# Crystals that contain lead: computed minimum optical phonon frequency and transverse speed of sound

Here are the calculated minimum optical phonon frequency and transverse speed of sound for 9 crystals that contain lead, obtained with SevenNet-l3i5+D3(BJ) in SevenNet 0.13.0.

```
crystal            min. optical phonon at Γ (cm⁻¹)  transverse speed of sound (km/s)
ScVPb2O6 (Amm2)                               41.4                               1.9
LaTaPb2O6 (R-3)                               49.2                               2.0
LiPbBO4 (I-4)                                157.9                               2.3
HfTi2Pb3O9 (Cm)                               33.9                               2.3
HfTiPb2O6 (P4mm)                              39.0                               2.4
HfTiPb2O6 (Fm-3m)                           -125.8                               2.9
SrHf2PbO6 (Pmm2)                              46.9                               2.9
MgSc2PbO6 (Imm2)                              42.2                               3.3
Si5PbN8 (R-3m)                               123.2                               5.3
```

For this set, the minimum optical phonon frequency and the transverse speed of sound appear unrelated. The phonon table lists imaginary frequencies as negative values. Any such value shows that the structure is not stable in this form. Whether each of these crystals can actually be made is not something these calculations show. Some are known only on paper.